## Overview of the calculated change in volume per atom, maximum gap near the Fermi level and substitution energy of gallium-doped crystals

Calculations with r2SCAN+D3(BJ), carried out in the unnamed plane-wave code, provided the change in volume per atom, maximum gap near the Fermi level and substitution energy of the 11 gallium-doped crystals given in the table.

\begin{tabular}{lrrrrr}
\hline
crystal & crystal structure & defect & change in volume (\%) & max. gap near the Fermi level (eV) & substitution energy (eV) \\
\hline
Sb2Te3 & R-3m & Ga-doped, cell of 35 atoms & -1.246 & 0.24 & -0.1 \\
In2Si2O7 & C2/m & Ga-doped, cell of 44 atoms & -1.977 & 3.73 & 0.0 \\
ZnIn2S4 & P6\_3mc & Ga-doped, cell of 42 atoms & 1.015 & 0.36 & 0.2 \\
HfSn3SeS7 & R3m & Ga-doped, cell of 48 atoms & -1.059 & 0.87 & 0.9 \\
ZnCu2SiS4 & Pmn2\_1 & Ga-doped, cell of 32 atoms & 1.230 & 0.67 & 1.7 \\
NaAlO2 & R-3m & Ga-doped, cell of 64 atoms & 0.587 & 5.88 & 3.1 \\
InSe & R3m & Ga-doped, cell of 28 atoms & -0.120 & 0.74 & 3.3 \\
LaAlO3 & R-3c & Ga-doped, cell of 40 atoms & 1.056 & 4.48 & 3.4 \\
MgSnO2 & Pm & Ga-doped, cell of 24 atoms & -2.739 & 1.91 & 3.5 \\
Cd2SiGeO6 & R3 & Ga-doped, cell of 40 atoms & 1.566 & 2.61 & 4.6 \\
HfS2 & CdI2 type & Ga-doped, cell of 27 atoms & -2.373 & 0.95 & 5.1 \\
\hline
\end{tabular}

For the crystals in the table, the substitution energy gives no clear indication of the change in volume per atom. The largest change in volume per atom in the table is found for Ga-doped Cd2SiGeO6, at 1.566 %, and the smallest for Ga-doped MgSnO2, at -2.739 %. All defects were treated as neutral. Their energies are given for exchange of atoms with the pure elements.